# Calculated densities of states near the Fermi level of crystals of space group I4/mmm that contain arsenic

Calculations with SCAN, run in VASP 6.6.1, supplied the densities of states near the Fermi level of the 7 crystals of space group I4/mmm that contain arsenic collected in the table below. All values refer to crystal structures that were relaxed beforehand with r2SCAN. The mean atomic mass shown alongside follows from the formula alone and is not a calculated result.

| crystal | mean atomic mass (u) | DOS within 0.2 eV of the Fermi level (states/eV per atom) |
|---|---|---|
| CaNi2As2 | 61.46 | 0.484 |
| CaCo2As2 | 61.56 | 0.433 |
| CaPd2As2 | 80.55 | 0.362 |
| LaNi2As2 | 81.23 | 0.465 |
| SrPd2As2 | 90.06 | 0.379 |
| LaPd2As2 | 100.32 | 0.312 |
| CaIr2As2 | 114.87 | 0.358 |

LaPd2As2 has the lowest density of states near the Fermi level in the table (0.312 states/eV per atom), and CaNi2As2 the highest (0.484 states/eV per atom). Broadly speaking, a higher mean atomic mass goes hand in hand with a lower density of states near the Fermi level in this table. LaNi2As2 and CaCo2As2 go against the tendency: LaNi2As2 has the higher mean atomic mass of the two (81.23 u against 61.56 u), while its density of states near the Fermi level is higher (0.465 states/eV per atom against 0.433 states/eV per atom). The 3 crystals in the table that contain palladium have a mean density of states near the Fermi level of 0.351 states/eV per atom, compared with 0.435 states/eV per atom for the rest.